# Crystals of space group Amm2 that contain germanium, bulk modulus, Poisson's ratio, transverse speed of sound and Young's modulus from calculation

We report calculated bulk modulus, Poisson's ratio, transverse speed of sound and Young's modulus for 6 crystals of space group Amm2 that contain germanium. Calculations used PET-OMAD-S in UPET 0.3.1.

| crystal | bulk modulus (GPa) | Poisson's ratio | transverse speed of sound (km/s) | Young's modulus (GPa) |
|---|---|---|---|---|
| Ca2AgGe | 39 | 0.29 | 2.1 | 47.4 |
| WGeO5 | 191 | 0.31 | 3.6 | 219.1 |
| V2Si3Ge | 167 | 0.21 | 4.7 | 291.9 |
| NbWSi2Ge2 | 175 | 0.20 | 3.8 | 312.9 |
| VWSi3Ge | 188 | 0.19 | 4.2 | 347.4 |
| W2SiGe3 | 193 | 0.20 | 3.5 | 349.1 |

In most cases the Poisson's ratio is lower where the Young's modulus is higher. Compared with Ca2AgGe, WGeO5 has a higher Young's modulus (219.1 GPa against 47.4 GPa), while its Poisson's ratio is higher (0.31 against 0.29).